Computed maximum atomic spin moment and maximum gap near the Fermi level for point defects in crystals that contain oxygen

The following table gives calculated maximum atomic spin moment and maximum gap near the Fermi level for 8 point defects in crystals that contain oxygen. The calculations used LDA and were carried out in SIESTA. Structural relaxation was done separately, with r2SCAN, ahead of the calculations reported here.

| crystal | crystal structure | defect | max. spin moment of an atom (μB) | max. gap near the Fermi level (eV) |
|---|---|---|---|---|
| MgZnSiO4 | Imma | B-doped, cell of 56 atoms | 0.09 | 2.978 |
| Mg4Zn3O7 | R3m | 8.33% Ag | 0.38 | 1.442 |
| Mg2GeO4 | spinel | Ag-doped, cell of 56 atoms | 0.40 | 1.747 |
| Li2SiO3 | Cmc2_1 | B-doped, cell of 36 atoms | 0.44 | 4.926 |
| In2O3 | R-3c | Pd-doped, cell of 30 atoms | 0.49 | 0.784 |
| ZrHf3O8 | P-4m2 | 8.33% Ta | 0.63 | 3.908 |
| NaReO4 | I4_1/a | 6.25% N | 0.67 | 2.463 |
| Sc2SiGeO7 | Cm | 14.3% N | 0.67 | 2.632 |

No clear trend links maximum gap near the Fermi level to maximum atomic spin moment in this set of crystals. Averaged over the 3 crystals that contain magnesium, the maximum atomic spin moment is 0.29 μB, compared with 0.58 μB for the remaining crystals.